Results for crystals of space group C2: band gaps

Below are 7 crystals of space group C2. Their band gaps come from WC calculations run in GPAW 26.7.0. The crystal structures were relaxed beforehand with PBEsol, a different method from the one used for these values. Unlike the other columns, the mean atomic mass comes from the formula, not from the calculations.

```
crystal      mean atomic mass (u)  band gap (eV)
Zn2Cd4Te3S3                  88.3           0.54
ZnCd2Te3                    112.2           0.76
ZrSi3Ge2N8                   30.9           1.77
HfSi3Ge2N8                   37.1           1.88
Li2TaNbO6                    38.4           3.78
AlB2BiO6                     35.4           4.13
Si2GeO6                      25.0           4.70
```

Of the crystals in the table, Si2GeO6 has the largest band gap, 4.70 eV, and Zn2Cd4Te3S3 the smallest, 0.54 eV. Crystals with a higher mean atomic mass mostly have a smaller band gap, though not in every case.

One case against the tendency: Li2TaNbO6 has a mean atomic mass of 38.4 u and ZrSi3Ge2N8 one of 30.9 u, but the band gap of Li2TaNbO6 (3.78 eV) is larger than that of ZrSi3Ge2N8 (1.77 eV). The mean band gap is 4.20 eV for the 3 crystals that contain oxygen and 1.24 eV for those that do not.

Measured band gaps are usually larger than those calculated with WC.